We calculated the band gap on the k-point mesh and net spin moment per atom of 8 crystals of space group Imma with PBE+U, using VASP, and list them in the following table. Zero stands for any gap under 0.1 eV. Mean atomic masses follow directly from the formulas and are not calculation results.

```
crystal,gap on the k-point mesh (eV),mean atomic mass (u),net moment per atom (μB)
CrCo3Ge2O8,0.00,35.86,0.9
CrFe2O4,1.57,32.53,0.6
Co2TcO4,0.00,39.84,0.4
LiNiSiO4,0.27,22.53,0.1
NaMn3F7,2.47,29.16,0.0
KGaCoF6,3.12,31.30,0.0
CsInFeF6,2.05,46.40,0.0
Li2FeHgF7,2.53,36.66,0.0
```

Averaged over the 4 crystals that contain oxygen, the net spin moment per atom is 0.5 μB, against 0.0 μB for the rest. In most cases, the larger the net spin moment per atom, the smaller the band gap on the k-point mesh. Compared with Co2TcO4, CrFe2O4 has a larger net spin moment per atom (0.6 μB versus 0.4 μB) and yet a larger band gap on the k-point mesh (1.57 eV versus 0.00 eV).